Here you will find 13 crystals that contain magnesium together with their Poisson's ratio and shear modulus. Every value comes from a PET-OMat-S calculation run in UPET.

```
crystal	Poisson's ratio	shear modulus (GPa)
Mg2TiGeO6 (R3)	0.2831	81.90
MgCo4S6 (R-3)	0.2861	57.76
Mg8SiGe3 (Pm-3m)	0.2095	40.31
Mg2Ge (antifluorite)	0.2074	37.05
Y4Mg2Ni2CuAg (Amm2)	0.3381	22.50
Mg2Be2TeSe3 (R3m)	0.3016	22.37
MgAu3 (Cu3Au type)	0.4166	19.59
MgCdS2 (P-4m2)	0.3460	18.47
Mg4Se3S (P-43m)	0.3462	16.01
Mg3In (Cu3Au type)	0.3099	15.55
MgZnHg3Te5 (Imm2)	0.3164	14.44
Mg3CdTe4 (Cm)	0.3409	12.32
Mg4Cu4Se3S5 (R3m)	0.4321	8.35
```

On the whole, Poisson's ratio and shear modulus move in opposite directions here: a higher Poisson's ratio usually comes with a lower shear modulus. The trend does not hold for MgAu3 and MgZnHg3Te5. MgAu3 has a higher Poisson's ratio than MgZnHg3Te5 (0.4166 and 0.3164). Its shear modulus of 19.59 GPa is still higher than the 14.44 GPa of MgZnHg3Te5.